Values of maximum gap near the Fermi level, maximum atomic spin moment and change in volume per atom for manganese-doped crystals

Listed are 10 manganese-doped crystals with their maximum gap near the Fermi level, maximum atomic spin moment and change in volume per atom, each calculated with r2SCAN in VASP 6.6.1.

| crystal | crystal structure | defect | max. gap near the Fermi level (eV) | max. spin moment of an atom (μB) | change in volume (%) |
|---|---|---|---|---|---|
| GaAlN2 | P3m1 | Mn-doped, cell of 48 atoms | 1.375 | 3.60 | 0.57 |
| CuCSN | R3m | Mn-doped, cell of 32 atoms | 1.583 | 3.70 | 1.03 |
| YGa2N3 | P3m1 | Mn-doped, cell of 24 atoms | 0.349 | 3.71 | 0.29 |
| CrF3 | R-3c | Mn-doped, cell of 32 atoms | 1.627 | 3.78 | 0.92 |
| NaFeO2 | P4_12_12 | Mn-doped, cell of 32 atoms | 0.937 | 3.82 | −0.58 |
| Cu2ZnSnS4 | I-42m | Mn-doped, cell of 32 atoms | 0.267 | 3.97 | 2.20 |
| MgScSe2I | I-4m2 | Mn-doped, cell of 25 atoms | 2.005 | 4.19 | −1.30 |
| Mg5Te3Se2 | R-3m | Mn-doped, cell of 30 atoms | 0.923 | 4.43 | −0.21 |
| PbS | rock salt | Mn-doped, cell of 32 atoms | 0.661 | 4.46 | −1.62 |
| CdS | rock salt | Mn-doped, cell of 32 atoms | 0.348 | 4.46 | −0.81 |

Where the maximum atomic spin moment is larger, the change in volume per atom is mostly smaller. A counterexample is Mn-doped Cu2ZnSnS4, whose maximum atomic spin moment of 3.97 μB is larger than the 3.60 μB of Mn-doped GaAlN2, while its change in volume per atom, 2.20 %, is larger than the 0.57 % found for Mn-doped GaAlN2.